# Table of crystals of three elements with their band gap and effective hole mass

For 6 crystals of three elements, the table gives the band gap and effective hole mass that PBEsol calculations in Quantum ESPRESSO 7.5 yield. The calculations do not produce the mean atomic mass. It follows from the formula.

| crystal | mean atomic mass (u) | band gap (eV) | hole mass (mₑ) |
|---|---|---|---|
| Zn5Te4S (R3m) | 86.9 | 0.503 | 0.196 |
| Al5Ga2As7 (C2) | 57.1 | 1.349 | 0.186 |
| InAlN2 (C2/m) | 42.5 | 1.597 | 0.580 |
| TiSiO4 (Fmmm) | 23.3 | 3.468 | 1.506 |
| Ca2HfO4 (I4/mmm) | 46.1 | 3.522 | 1.361 |
| Si3GeO8 (P2) | 23.7 | 4.278 | 1.045 |

When we move to crystals whose band gap is larger, the mean atomic mass mostly becomes lower. Ca2HfO4 runs against this tendency: its band gap is larger than that of InAlN2 (3.522 eV against 1.597 eV), yet its mean atomic mass is higher (46.1 u against 42.5 u). Of all entries, Si3GeO8 has the largest band gap, at 4.278 eV, and Zn5Te4S the smallest band gap, at 0.503 eV.